**Gap between filled and empty levels and distance to the site's neighbours of point defects in crystals that contain oxygen**

Below are calculated values of the gap between filled and empty levels and distance to the site's neighbours for 12 point defects in crystals that contain oxygen. The method throughout was r2SCAN+SOC, run in the unnamed plane-wave code.

```
crystal  crystal structure                      defect  gap between filled and empty levels (eV)  mean distance to neighbours (Å)
Al2O3                 R-3c                    16.7% Br                                      0.00                           2.6922
BaY2O4              spinel  Cs-doped, cell of 56 atoms                                      0.00                           2.6606
CaGe2O5                P-1                       5% Se                                      2.80                           2.3511
ZnO               wurtzite  Se-doped, cell of 36 atoms                                      0.96                           2.2537
LuVO4               I4_1/a                    6.25% Se                                      1.32                           2.2474
SnO2                  Pbcn   H-doped, cell of 24 atoms                                      0.00                           2.1665
AlGa3O6                 R3  In-doped, cell of 40 atoms                                      3.77                           2.1212
Ba3SiO5             I4/mcm   S-doped, cell of 36 atoms                                      3.95                           2.1033
MgBi2O6           P4_2/mnm  Hf-doped, cell of 36 atoms                                      0.00                           2.0850
Ta2O5                 Cmmm                      25% Bi                                      1.48                           2.0688
WO3                 P4/ncc                    12.5% In                                      0.00                           2.0599
WMoO6                 P4cc  Nb-doped, cell of 32 atoms                                      0.00                           1.9216
```

Distance to the site's neighbours runs from 1.9216 Å for Nb-doped WMoO6 up to 2.6922 Å for Al2O3 with 16.7% Br. As far as this table goes, knowing the distance to the site's neighbours of a crystal tells one little about its gap between filled and empty levels. With a distance to the site's neighbours of 2.1033 Å, S-doped Ba3SiO5 is very near Hf-doped MgBi2O6 at 2.0850 Å. The gap between filled and empty levels is another matter: 3.95 eV against 0.00 eV.